## Density of states near the Fermi level and energy above the bulk of sheets that contain selenium

For 14 sheets that contain selenium I computed the density of states near the Fermi level and energy above the bulk with PBE+D3(BJ). The calculations were carried out in GPAW 26.7.0, and the table summarizes the results.

\begin{tabular}{lrrr}
\hline
crystal & form & DOS within 0.2 eV of the Fermi level (states/eV per atom) & energy above the bulk (J/m²) \\
\hline
Nb3Se2S4 & single layer & 0.87 & 0.555 \\
MnFeTeSe & single layer & 0.63 & 0.632 \\
TaWSe4 & single layer & 0.57 & 0.609 \\
NbWSe4 & 3 layers & 0.51 & 0.655 \\
VSbSe4 & 2 layers & 0.49 & 0.501 \\
NbMoSeS3 & 2 layers & 0.48 & 0.624 \\
NbW3Se4S4 & 2 layers & 0.39 & 0.685 \\
HfTaSe4 & 4 layers & 0.38 & 0.563 \\
NbW3Se3S5 & 2 layers & 0.37 & 0.627 \\
GeSe2 & 3 layers & 0.27 & 0.398 \\
ZrSnSe4 & 3 layers & 0.25 & 0.434 \\
Hf3Te3Se2S & single layer & 0.22 & 0.445 \\
HgSnTeSe & 4 layers & 0.17 & 0.372 \\
Sn3TeSe3S2 & single layer & 0.16 & 0.345 \\
\hline
\end{tabular}

The energy above the bulk and the density of states near the Fermi level broadly go together in this table. A higher energy above the bulk usually comes with a higher density of states near the Fermi level. This does not hold for NbW3Se4S4 and Nb3Se2S4. Although NbW3Se4S4 has the higher energy above the bulk (0.685 J/m² against 0.555 J/m²), its density of states near the Fermi level (0.39 states/eV per atom) is lower than that of Nb3Se2S4 (0.87 states/eV per atom). The calculated energy above the bulk is lowest for Sn3TeSe3S2, with 0.345 J/m², and highest for NbW3Se4S4, with 0.685 J/m². Of the crystals in the table, 3 contain tin. Their energy above the bulk averages 0.384 J/m², against 0.572 J/m² for all others. With energies above the bulk of 0.555 J/m² and 0.563 J/m², Nb3Se2S4 and HfTaSe4 are almost alike in this respect. Their densities of states near the Fermi level, however, are distinctly different: 0.87 states/eV per atom and 0.38 states/eV per atom.